### The distance to the site's neighbours and change in volume per atom of point defects in crystals that contain tellurium

I ran LDA calculations in GPAW for 10 point defects in crystals that contain tellurium, and the table collects the resulting distance to the site's neighbours and change in volume per atom.

```
crystal      crystal structure                                          defect  mean distance to neighbours (Å)  change in volume (%)
Pb3TeSeS                  P3m1                      Ag-doped, cell of 24 atoms                             2.83                  −3.3
TeSe5                       P1                                          20% Sb                             2.80                   0.9
Sn4Te3Se                  C2/m                                          25% Al                             2.84                  −6.2
Li2Te             antifluorite                                        12.5% As                             2.61                  −2.6
InTe                    I4/mmm  12.5% P, +1% biaxial strain in the (001) plane                             2.85                  −2.3
Ti2TeSe2S                P-3m1                                           25% P                             2.37                  −3.0
Cd2TeSe                  P-4m2                                        12.5% Sb                             2.69                  −0.2
ZrHfTeS3                  P3m1                                        16.7% As                             2.71                  −1.9
Zn3CdHg2Te6               P3m1                      Ga-doped, cell of 36 atoms                             2.73                   1.1
WMoTe3S                   P3m1                                         8.33% I                             2.72                  −0.2
```

Knowing the change in volume per atom of a crystal in this table does not help much in guessing its distance to the site's neighbours. Of all the crystals in the table, Ga-doped Zn3CdHg2Te6 has the largest change in volume per atom, 1.1 %. The smallest change in volume per atom, −6.2 %, belongs to Sn4Te3Se with 25% Al.